### Volumes per atom for a set of crystals of space group Pmmm

For 17 crystals of space group Pmmm, the table gives volumes per atom. The values come from r2SCAN calculations run in VASP 6.6.1. Mean atomic masses come straight from the formulas, not from the calculations.

| crystal | mean atomic mass (u) | volume per atom (Å³) |
|---|---|---|
| Ti2SiSnO8 | 31 | 10.287 |
| Ti3VSi4 | 38 | 14.030 |
| BaSrTiNbO6 | 46 | 12.951 |
| HfSiSn2O8 | 48 | 11.208 |
| ReW2TeO12 | 55 | 13.529 |
| Y3InN4 | 55 | 14.208 |
| Ti3TaMn4 | 68 | 13.331 |
| Fe3Ni7PdPt | 73 | 11.768 |
| Ge3SnSe4 | 82 | 23.457 |
| ScHfGa4 | 84 | 17.126 |
| Nb2Ni5Pd5 | 84 | 13.495 |
| Mg3HgTe2Se2 | 86 | 24.384 |
| Ti2TaNbCu2Ru2 | 87 | 14.960 |
| ZrTa3Si4 | 93 | 16.271 |
| Cd4TeSe2S | 96 | 23.647 |
| Co2Cu2AgAuSn2 | 98 | 14.810 |
| CdPb3Te3Se | 149 | 31.700 |

The volume per atom is largest for CdPb3Te3Se and smallest for Ti2SiSnO8, at 31.700 Å³ and 10.287 Å³ respectively. On the whole, volume per atom follows mean atomic mass: where the mean atomic mass is higher, the volume per atom tends to be larger.

Compare Fe3Ni7PdPt with Ti3VSi4. Fe3Ni7PdPt has the higher mean atomic mass, 73 u against 38 u, and still its volume per atom of 11.768 Å³ is smaller than the 14.030 Å³ of Ti3VSi4. Averaged over the 4 crystals that contain selenium, the volume per atom is 25.797 Å³. The remaining crystals average 13.690 Å³. The mean atomic mass barely separates Mg3HgTe2Se2 (86 u) from Ti2TaNbCu2Ru2 (87 u), whereas the volume per atom does: 24.384 Å³ against 14.960 Å³. Whether each of these crystals can be made is not settled by such calculations, and some of them exist only on paper.